### C-axis product of resistivity and mean free path and volume per atom of crystals of space group P4mm from calculation

Here you find 9 crystals of space group P4mm with their c-axis product of resistivity and mean free path and volume per atom, each calculated with PBE in VASP 6.6.1.

```
crystal,c-axis product of resistivity and mean free path (×10⁻¹⁶ Ω m²),volume per atom (Å³)
TiAlNiCu,13.36,13.4
TiPtRuW,20.51,15.6
PtRhIr2,6.79,14.7
Fe2PdPt,18.60,13.9
MnCo2Ni,11.46,10.8
CoNiCuPt,10.53,12.5
Al3CoNiRu,26.82,12.5
NiAgIr2,9.85,14.4
Al2CoNi2Pt,17.86,12.4
```

If you sort by c-axis product of resistivity and mean free path, the volumes per atom come out with no clear pattern. The volume per atom is largest for TiPtRuW, at 15.6 Å³, and smallest for MnCo2Ni, at 10.8 Å³. The results do not show whether all of these crystals can be made. Some are known only from calculations.